For 10 crystals of space group Fm-3m, the formation energy, lattice parameter a and density were calculated with BEEF-vdW. The calculations were run in VASP, and the results are collected in the table below. The mean atomic mass requires no calculation of the crystal. It is fixed by the composition.

```
crystal    formation energy (eV/atom)  mean atomic mass (u)   a (Å)  density (g/cm³)
Pd3Sn                           -0.45                109.49  6.4671             10.8
Ca6SiGeO2                       -1.55                 37.32  9.4957              2.9
Sr2NbAlO6                       -3.09                 39.11  7.8679              5.3
ScTaSn2O6                       -2.32                 55.93  8.1939              6.8
K2TaNbO6                        -2.64                 44.80  8.0750              5.7
Mg2NbAlO6                       -2.46                 26.45  7.6262              4.0
Ca2NbAlO6                       -3.04                 29.60  7.7519              4.2
Ca2ScTaO6                       -3.17                 40.21  8.0968              5.0
NbAlPb2O6                       -2.22                 63.03  7.9331              8.4
ScTaPb2O6                       -2.43                 73.63  8.2250              8.8
```

The lattice parameter a ranges from 6.4671 Å for Pd3Sn to 9.4957 Å for Ca6SiGeO2. No clear trend connects the mean atomic mass with the lattice parameter a here. Down the group, the lattice parameter a rises at each step: Mg2NbAlO6 7.6262 Å, Ca2NbAlO6 7.7519 Å, Sr2NbAlO6 7.8679 Å. The 3 crystals that contain calcium have a mean lattice parameter a of 8.4481 Å. For the others, the mean is 7.7697 Å.